**Crystals with the rock-salt structure: shear modulus and elastic constant C11**

For 13 crystals with the rock-salt structure, the shear modulus and elastic constant C11 were calculated with LDA in VASP. The results are listed in the table below.

| crystal | shear modulus (GPa) | C11 (GPa) |
|---|---|---|
| NbN | 142.64 | 755.18 |
| VN | 189.02 | 747.32 |
| VB | 158.58 | 618.98 |
| NbGe | 61.71 | 395.65 |
| CdO | 52.57 | 244.73 |
| CeTe | 27.86 | 187.40 |
| SnS | 34.11 | 166.98 |
| SnTe | 32.60 | 146.35 |
| CaSe | 37.59 | 132.76 |
| SrSe | 31.43 | 119.87 |
| BaSe | 24.18 | 104.37 |
| LiH | 49.08 | 101.97 |
| KH | 12.59 | 39.91 |

NbN has the highest elastic constant C11 in the table (755.18 GPa). The lowest elastic constant C11 is found for KH (39.91 GPa). As a rule, a higher shear modulus goes with a higher elastic constant C11, though not in every case.

Compare LiH (shear modulus 49.08 GPa, elastic constant C11 101.97 GPa) with CeTe (shear modulus 27.86 GPa, elastic constant C11 187.40 GPa). The shear modulus is higher for LiH, but the elastic constant C11 is lower, contrary to the tendency. Among the 3 crystals that contain selenium, the elastic constant C11 averages 119.00 GPa, and among the others it averages 340.45 GPa.